### A survey of crystals of space group R3m by calculated density, formation energy and minimum direct gap

For 8 crystals of space group R3m, the density, formation energy and minimum direct gap listed here were calculated with r2SCAN+D4, using VASP 6.6.1.

```
crystal     density (g/cm³)  formation energy (eV/atom)  minimum direct gap (eV)
BiSbSe3                 6.7                     -0.3496                      0.4
BiSbTe3                 6.9                     -0.1986                      0.5
ZnIn2S4                 4.4                     -0.8136                      0.6
BiSbS3                  5.6                     -0.3796                      0.8
InSe                    5.4                     -0.6690                      0.8
BiSbTe2S                6.7                     -0.2119                      1.1
Zn4CdSe2S3              4.8                     -0.8893                      1.8
NaHO                    2.3                     -1.4421                      4.4
```

Across the table, the density is highest for BiSbTe3 (6.9 g/cm³) and lowest for NaHO (2.3 g/cm³). Crystals with a higher formation energy mostly have a higher density as well. Against this tendency, ZnIn2S4 has a higher formation energy than Zn4CdSe2S3 (-0.8136 eV/atom against -0.8893 eV/atom) but a lower density (4.4 g/cm³ against 4.8 g/cm³). Splitting the table, the 4 crystals that contain antimony average 6.5 g/cm³ in density, and the rest 4.2 g/cm³. In the series BiSbS3 5.6 g/cm³, BiSbSe3 6.7 g/cm³, BiSbTe3 6.9 g/cm³, the density increases steadily from one member to the next.